## Computed values for crystals that contain arsenic: band gaps

With PBE in FLEUR MaX-R8.1, the band gaps were calculated for 6 crystals that contain arsenic. The results are listed in the table. The mean atomic mass was not calculated here. It is given by the chemical formula alone.

```
crystal       structure  mean atomic mass (u)  band gap (eV)
BaNi2As2         I4/mmm                    81            0.0
In2SbAs             R3m                   107            0.0
HfTa3As2C2         P3m1                   112            0.0
Ga3AlAs4           P3m1                    67            0.4
Ga5InAsP5          P3m1                    58            0.7
BAs         zinc blende                    43            1.2
```

The mean atomic mass and the band gap tend to move in opposite directions. A higher mean atomic mass is mostly found with a smaller band gap.